### Ionisation energy and minimum direct gap computed for a set of films with (001) faces

We report the ionisation energy and minimum direct gap of 14 films with (001) faces. All values were computed with HSEsol in VASP 6.6.1. The crystal structures were relaxed beforehand with PBEsol.

| crystal | crystal structure | film | ionisation energy (eV) | minimum direct gap (eV) |
|---|---|---|---|---|
| SnTe(001) | rock salt | 15.7 Å | 4.301 | 0.496 |
| RhAsTe(001) | P2_13 | 12.3 Å | 5.180 | 0.590 |
| SnSO(001) | P2_13 | 8.6 Å | 6.745 | 1.582 |
| SiGe(001) | Pmma | 11.1 Å, H-capped | 5.202 | 1.773 |
| AlGaCu2O4(001) | Pnnm | 7.3 Å | 5.671 | 2.446 |
| BaH2(001) | Pnma | 11.6 Å | 4.312 | 3.429 |
| MgHfTiO5(001) | C2/m | 10.1 Å | 6.804 | 3.559 |
| ZnO(001) | rock salt | 4.3 Å | 6.250 | 3.770 |
| TaInO4(001) | P2/c | 5.2 Å | 8.121 | 4.405 |
| HfTiO4(001) | P2/c | 5.0 Å | 7.123 | 4.458 |
| SnF2(001) | P2_12_12_1 | 16.3 Å | 6.324 | 4.821 |
| PbF2(001) | P2_12_12_1 | 12.1 Å | 7.447 | 5.601 |
| BeO(001) | P4_2/mnm | 9.4 Å | 8.273 | 6.995 |
| LiCl(001) | rock salt | 10.1 Å | 8.067 | 7.139 |

Crystals with a larger minimum direct gap tend to have a higher ionisation energy. The trend is not strict. BaH2(001) and SnSO(001) form an exception. BaH2(001) leads in minimum direct gap, with 3.429 eV against 1.582 eV. Its ionisation energy is lower nonetheless, with 4.312 eV against 6.745 eV. The trend likewise fails for SnF2(001) and MgHfTiO5(001). With 4.821 eV against 3.559 eV, SnF2(001) has the larger minimum direct gap. The ionisation energy of SnF2(001) (6.324 eV) is still lower than that of MgHfTiO5(001) (6.804 eV). LiCl(001) has the largest minimum direct gap in the table, at 7.139 eV. SnTe(001) has the smallest, at 0.496 eV.